Crystals of space group R-3m: volume per atom and density

We calculated the volume per atom and density of 11 crystals of space group R-3m with PBE in VASP, and the results are listed below. Keep in mind that the mean atomic mass column is taken from the formula, not from the calculations.

| crystal | mean atomic mass (u) | volume per atom (Å³) | density (g/cm³) |
|---|---|---|---|
| Ca2Hg3Sn | 133.44 | 27.11 | 8.174 |
| PrCd3 | 119.53 | 24.99 | 7.944 |
| Ta2Ag3W3 | 154.63 | 17.03 | 15.077 |
| NaPd2O3 | 47.30 | 15.17 | 5.179 |
| Ta7Co6 | 124.63 | 14.35 | 14.427 |
| YScN2 | 40.47 | 13.11 | 5.124 |
| ZrHfN2 | 74.43 | 11.91 | 10.379 |
| CaMgO2 | 24.10 | 11.82 | 3.385 |
| Al6C3N2 | 20.54 | 11.41 | 2.990 |
| Nb3Al4C6 | 35.29 | 11.37 | 5.155 |
| Zr2W3N5 | 80.40 | 10.96 | 12.186 |

Of all the crystals in the table, Ca2Hg3Sn has the largest volume per atom at 27.11 Å³, while Zr2W3N5 has the smallest volume per atom at 10.96 Å³. If you sort the crystals by mean atomic mass, the volume per atom generally climbs along with it, if not at every single step. Zr2W3N5 goes against this: its mean atomic mass is higher than that of YScN2 (80.40 u against 40.47 u), yet its volume per atom is smaller (10.96 Å³ against 13.11 Å³). The 4 crystals that contain nitrogen have a mean volume per atom of 11.85 Å³. The others average 17.41 Å³.